Electron affinity, band gap and ionisation energy: results for films with (10-10) faces

Below are 7 films with (10-10) faces with their electron affinity, band gap and ionisation energy. We computed them with r2SCAN, using VASP. The relaxed structures come from PBEsol.

```
crystal	crystal structure	film	electron affinity (eV)	band gap (eV)	ionisation energy (eV)
MgTe(10-10)	wurtzite	4.0 Å	2.58	3.5	6.06
SiC(10-10)	wurtzite	8.0 Å, H-capped	1.82	3.4	5.19
GaN(10-10)	wurtzite	8.3 Å	3.88	2.0	5.87
InP(10-10)	wurtzite	7.2 Å	3.83	1.5	5.38
InSb(10-10)	wurtzite	8.0 Å	3.84	0.9	4.77
In3Sb2As(10-10)	–	12 Å, As at the surface	4.19	0.8	5.01
Sc2InN3(10-10)	P-3m1	11.2 Å	3.28	0.4	3.71
```

In most cases, the crystal with the higher ionisation energy also has the larger band gap. Compare GaN(10-10) and SiC(10-10). GaN(10-10) has a higher ionisation energy (5.87 eV, against 5.19 eV for SiC(10-10)), but a smaller band gap (2.0 eV, against 3.4 eV).